### Volume per atom, minimum direct gap and density of crystals of two elements from calculation

I ran AM05 calculations in SIESTA for 13 crystals of two elements, and the table gives the volume per atom, minimum direct gap and density that came out of them. Unlike the other columns, the mean atomic mass follows from the formula alone.

| crystal | volume per atom (Å³) | minimum direct gap (eV) | mean atomic mass (u) | density (g/cm³) |
|---|---|---|---|---|
| CaCl2 (fluorite) | 24.974 | 5.11 | 36.99 | 2.460 |
| Na2Te (antifluorite) | 32.437 | 2.14 | 57.86 | 2.962 |
| SiC (R3m) | 10.545 | 2.83 | 20.05 | 3.157 |
| MgSe (zinc blende) | 27.013 | 2.64 | 51.64 | 3.174 |
| BN (zinc blende) | 5.899 | 8.82 | 12.41 | 3.493 |
| Al2O3 (R3m) | 9.172 | 4.06 | 20.39 | 3.692 |
| SiGe (Cm) | 21.741 | 0.77 | 50.36 | 3.846 |
| AlSb (P4_2/mnm) | 31.269 | 1.12 | 74.37 | 3.949 |
| GeO2 (P3_221) | 13.650 | 3.11 | 34.88 | 4.243 |
| MgTe (NiAs type) | 26.433 | 1.87 | 75.95 | 4.771 |
| Cu2O (Pn-3m) | 12.670 | 0.50 | 47.70 | 6.251 |
| WO3 (P4/ncc) | 13.609 | 0.92 | 57.96 | 7.072 |
| PtS (P4_2/mmc) | 18.370 | 0.30 | 113.57 | 10.266 |

Of all the crystals here, PtS has the highest density (10.266 g/cm³), while CaCl2 has the lowest (2.460 g/cm³). On the whole, the density is lower where the minimum direct gap is larger, though not in every case. The tendency does not hold for Al2O3 and Na2Te. The minimum direct gap of Al2O3 is 4.06 eV and that of Na2Te is 2.14 eV, but the density of Al2O3, 3.692 g/cm³, is higher than the 2.962 g/cm³ of Na2Te.